Gathered in the table are 12 crystals that contain aluminium, together with their volume per atom, Drude plasma energy and density of states near the Fermi level as calculated with the unnamed plane-wave code using r2SCAN. The column of mean atomic masses derives from the formulas and not from the calculations.

<table>
<tr><th>crystal</th><th>structure</th><th>mean atomic mass (u)</th><th>volume per atom (Å³)</th><th>Drude plasma energy (eV)</th><th>DOS within 0.2 eV of the Fermi level (states/eV per atom)</th></tr>
<tr><td>AlGaNi2</td><td>P4/mmm</td><td>54</td><td>11.82</td><td>7.26</td><td>0.418</td></tr>
<tr><td>Nb2AlC</td><td>R-3m</td><td>56</td><td>14.82</td><td>4.65</td><td>0.558</td></tr>
<tr><td>TiNbAl4</td><td>Amm2</td><td>41</td><td>15.86</td><td>4.18</td><td>0.380</td></tr>
<tr><td>AlCu2Pt</td><td>Heusler</td><td>87</td><td>13.08</td><td>8.46</td><td>0.303</td></tr>
<tr><td>Al3CoNiRu</td><td>P4mm</td><td>50</td><td>12.16</td><td>4.12</td><td>0.350</td></tr>
<tr><td>AlMoN2</td><td>P3m1</td><td>38</td><td>11.12</td><td>3.58</td><td>0.736</td></tr>
<tr><td>NbAl2</td><td>P6/mmm</td><td>49</td><td>16.17</td><td>4.78</td><td>0.597</td></tr>
<tr><td>AlCuPd2</td><td>P4/mmm</td><td>76</td><td>13.58</td><td>4.93</td><td>0.192</td></tr>
<tr><td>AlRh</td><td>P3m1</td><td>65</td><td>14.36</td><td>6.17</td><td>0.642</td></tr>
<tr><td>Al3CuRu2</td><td>P4/mmm</td><td>58</td><td>13.20</td><td>5.25</td><td>0.315</td></tr>
<tr><td>TaAl2Ru</td><td>I-4m2</td><td>84</td><td>15.10</td><td>4.34</td><td>0.413</td></tr>
<tr><td>AlNi2Cu</td><td>P4/mmm</td><td>52</td><td>11.20</td><td>4.06</td><td>0.253</td></tr>
</table>

AlMoN2 has the lowest Drude plasma energy in the table, 3.58 eV, whereas that of AlCu2Pt, 8.46 eV, is the highest. The data suggest that the Drude plasma energy is generally higher in crystals whose mean atomic mass is higher. A counterexample is provided by TaAl2Ru, whose mean atomic mass is higher than that of AlGaNi2 (84 u against 54 u) while its Drude plasma energy is lower (4.34 eV against 7.26 eV).